Calculations with CHGNet 0.3.0 in the chgnet package supplied the density and elastic constant C44 shown here for 7 crystals of two elements.

```
crystal    structure  density (g/cm³)  C44 (GPa)
AlP      zinc blende              2.3        8.5
Si2Sn           P3m1              3.8       10.4
LiCd           Fd-3m              5.2       12.6
CdO         wurtzite              6.2       18.9
LaZn       CsCl type              6.4       13.9
CaNi5         P6/mmm              6.8       58.6
CdAg         WC type              9.3        8.0
```

Comparing density with elastic constant C44 across the entries reveals no clear pattern. CdAg has the highest density in the table, at 9.3 g/cm³, and AlP the lowest, at 2.3 g/cm³.